## Density, formation energy and mean nearest-neighbour distance for a set of crystals that contain titanium

The table lists density, formation energy and mean nearest-neighbour distance for 12 crystals that contain titanium, calculated with r2SCAN in VASP.

```
crystal	structure	density (g/cm³)	formation energy (eV/atom)	mean nearest-neighbour distance (Å)
TiNbO4	Pmma	3.1	-2.954	1.894
TiSi7C8	P3m1	3.3	-0.319	1.894
Ti3AlC2	P6_3/mmc	4.2	-0.925	2.232
Ti3NbO8	C2/m	4.7	-3.231	1.975
BaSc2TiO6	R32	4.7	-3.347	1.983
TiPbS3	P4mm	4.8	-1.061	2.405
SrTiO3	R-3c	5.1	-3.498	2.100
Ti3N2	R-3c	5.1	-1.649	2.069
TiGe	NiAs type	5.6	-0.491	2.621
ZrHfTi2Si2Ge2	Pm	7.1	-0.776	2.574
Zr3TiCo4Sb4	P-43m	8.0	-0.749	2.592
TiW7	P2/m	17.4	-0.050	2.730
```

In this table, a higher density usually comes with a larger mean nearest-neighbour distance. The tendency fails for Ti3N2 compared with Ti3AlC2. Its density is higher (5.1 g/cm³ against 4.2 g/cm³), but its mean nearest-neighbour distance is smaller (2.069 Å against 2.232 Å). The density ranges from 3.1 g/cm³ for TiNbO4 to 17.4 g/cm³ for TiW7.